Maximum atomic spin moment and density of states near the Fermi level computed for point defects in crystals that contain chromium

The maximum atomic spin moment and density of states near the Fermi level of 11 point defects in crystals that contain chromium are given in the table. All of them were obtained from calculations with PBEsol in the unnamed plane-wave code.

| crystal | crystal structure | defect | max. spin moment of an atom (μB) | DOS within 0.4 eV of the Fermi level (states/eV per atom) |
|---|---|---|---|---|
| ThCr2Si2 | I4/mmm | Th interstitial, cell of 26 atoms | 0.000 | 0.893 |
| CrIr3 | Cu3Au type | Co-doped, cell of 32 atoms | 1.659 | 0.786 |
| ZrTi3CrN5 | I4mm | 6.67% Sn | 2.109 | 0.400 |
| Hf2CrCN2 | P3m1 | C-on-N antisite (next to 6 Hf), cell of 24 atoms | 1.916 | 0.260 |
| CrRh3 | Cu3Au type | far pair of Pt dopants, cell of 16 atoms | 1.900 | 0.971 |
| VCrO3 | R3c | Cr vacancy, cell of 39 atoms | 2.112 | 0.404 |
| MnCrO4 | Cmmm | Mn vacancy, cell of 23 atoms | 2.142 | 0.395 |
| ZrCr2N3 | I4/mmm | N vacancy (next to 5 Cr and 1 Zr), cell of 23 atoms | 2.196 | 0.419 |
| Nb3CrS6 | P6_322 | Cr-on-Nb antisite (site 2 of 2), cell of 40 atoms | 2.593 | 0.282 |
| CrMoCN | P3m1 | Sb-doped, cell of 36 atoms | 0.000 | 0.494 |
| CrPt | P4/mmm | Cr-on-Pt antisite, cell of 32 atoms | 0.862 | 1.124 |

The density of states near the Fermi level ranges from 0.260 states/eV per atom for the C-on-N antisite in Hf2CrCN2 up to 1.124 states/eV per atom for the Cr-on-Pt antisite in CrPt. As a rough guide, the crystals whose density of states near the Fermi level is higher are mostly the ones whose maximum atomic spin moment is smaller.

The tendency does not hold for the N vacancy in ZrCr2N3 and the C-on-N antisite in Hf2CrCN2. Although the N vacancy in ZrCr2N3 has a higher density of states near the Fermi level (0.419 states/eV per atom against 0.260 states/eV per atom), its maximum atomic spin moment (2.196 μB) is larger than that of the C-on-N antisite in Hf2CrCN2 (1.916 μB). Likewise, CrRh3 (far pair of Pt dopants) has a higher density of states near the Fermi level than Sb-doped CrMoCN (0.971 states/eV per atom and 0.494 states/eV per atom), but the maximum atomic spin moment of CrRh3 (far pair of Pt dopants) is larger than that of Sb-doped CrMoCN, with 1.900 μB against 0.000 μB. Averaged over the 4 crystals that contain nitrogen, the density of states near the Fermi level is 0.393 states/eV per atom. For the remaining crystals the mean is 0.694 states/eV per atom.